**Surface energy and mean nearest-neighbour distance across a set of films that contain gallium**

Listed below are surface energy and mean nearest-neighbour distance of 8 films that contain gallium. Every value was calculated with SevenNet-l3i5 using SevenNet.

| crystal | crystal structure | film | surface energy (J/m²) | mean nearest-neighbour distance (Å) |
|---|---|---|---|---|
| AlGaO3(10-11) | R-3 | 12.1 Å | 1.602 | 1.85 |
| LiGaO2(001) | P4_12_12 | 8.0 Å | 1.284 | 1.85 |
| Ga2O3(0001) | R-3c | 9.1 Å | 0.846 | 1.90 |
| GaN(11-20) | wurtzite | 14.3 Å | 1.581 | 1.93 |
| Na2GaCoO4(010) | C2/m | 7.3 Å | 0.787 | 2.01 |
| GaInP2(110) | I-42d | 6.0 Å | 0.659 | 2.40 |
| Ga2InAu2(0001) | P6_3/mmc | 12.8 Å | 0.581 | 2.66 |
| GaInSb2(11-20) | P3m1 | 8.9 Å | 0.299 | 2.71 |

With 1.602 J/m², AlGaO3(10-11) has the highest surface energy in the table, while GaInSb2(11-20) has the lowest, 0.299 J/m². As a rule, a larger mean nearest-neighbour distance goes with a lower surface energy in this table. Against the trend, the surface energy of GaN(11-20) (1.581 J/m²) is higher than that of LiGaO2(001) (1.284 J/m²), even though the mean nearest-neighbour distance of GaN(11-20) is larger, 1.93 Å against 1.85 Å. For Ga2O3(0001) and GaN(11-20), similar values of mean nearest-neighbour distance, 1.90 Å and 1.93 Å, come with distinct values of surface energy, 0.846 J/m² and 1.581 J/m².